**Crystals that contain oxygen, computed transverse speed of sound, Poisson's ratio and longitudinal speed of sound**

Calculated values of transverse speed of sound, Poisson's ratio and longitudinal speed of sound for 13 crystals that contain oxygen follow. Method: PET-OMAD-S. Program: UPET.

| crystal | transverse speed of sound (km/s) | Poisson's ratio | longitudinal speed of sound (km/s) |
|---|---|---|---|
| ZrO2 (Pnma) | 2.67 | 0.41 | 6.7 |
| ZrTi3O8 (C222) | 3.32 | 0.38 | 7.7 |
| WPbO4 (I4_1/a) | 1.64 | 0.35 | 3.4 |
| HfSO (P2_13) | 2.61 | 0.32 | 5.1 |
| Cs2HgO2 (I4/mmm) | 1.28 | 0.32 | 2.5 |
| ZrHfGe2O8 (I-4) | 3.55 | 0.32 | 6.9 |
| ScWO4 (Cmmm) | 3.67 | 0.30 | 6.9 |
| AlInO3 (P6_3/mmc) | 3.96 | 0.30 | 7.4 |
| WSb2O6 (Aea2) | 2.28 | 0.29 | 4.2 |
| CrRe2MoO12 (I4/mmm) | 4.65 | 0.27 | 8.2 |
| NaCoO2 (R-3m) | 4.08 | 0.26 | 7.2 |
| TiO (NiAs type) | 5.56 | 0.20 | 9.1 |
| Sr3PbO (Pm-3m) | 2.46 | 0.17 | 3.9 |

A higher longitudinal speed of sound mostly goes with a higher transverse speed of sound in this table. One case against the trend: for ZrTi3O8 the longitudinal speed of sound is 7.7 km/s and the transverse speed of sound is 3.32 km/s, for ScWO4 the longitudinal speed of sound is 6.9 km/s and the transverse speed of sound is 3.67 km/s. The higher longitudinal speed of sound here comes with the lower transverse speed of sound. For TiO the transverse speed of sound is 5.56 km/s, the highest transverse speed of sound listed. For Cs2HgO2 it is 1.28 km/s, the lowest transverse speed of sound listed.